### Films with (11-20) faces: calculated work function, mean nearest-neighbour distance and surface energy

Below, 6 films with (11-20) faces are listed together with their work function, mean nearest-neighbour distance and surface energy, which were obtained from PBE+D3(BJ) calculations in CP2K.

| crystal | crystal structure | film | work function (eV) | mean nearest-neighbour distance (Å) | surface energy (J/m²) |
|---|---|---|---|---|---|
| Sr2Ag2PbAs(11-20) | P-6m2 | 9.4 Å | 3.709 | 2.8646 | 0.9 |
| Al3CuAg(11-20) | P3m1 | 4.2 Å | 4.553 | 2.5515 | 1.2 |
| AlGaBiAs(11-20) | R3m | 6.5 Å | 4.559 | 2.5488 | 0.6 |
| GaAlSb2(11-20) | R3m | 6.6 Å | 4.663 | 2.6719 | 0.7 |
| Si2GeC(11-20) | R3m | 5.3 Å | 4.875 | 2.0023 | 1.5 |
| CdSiAs2(11-20) | R3m | 6.1 Å | 4.888 | 2.4269 | 0.5 |

For Sr2Ag2PbAs(11-20) a mean nearest-neighbour distance of 2.8646 Å was obtained, the largest in the set, and for Si2GeC(11-20) one of 2.0023 Å, the smallest. Where the mean nearest-neighbour distance is larger, the work function is mostly smaller. Against the trend, a larger mean nearest-neighbour distance is found for GaAlSb2(11-20) than for Al3CuAg(11-20) (2.6719 Å and 2.5515 Å), whereas the work function of GaAlSb2(11-20) is larger: 4.663 eV, compared with 4.553 eV.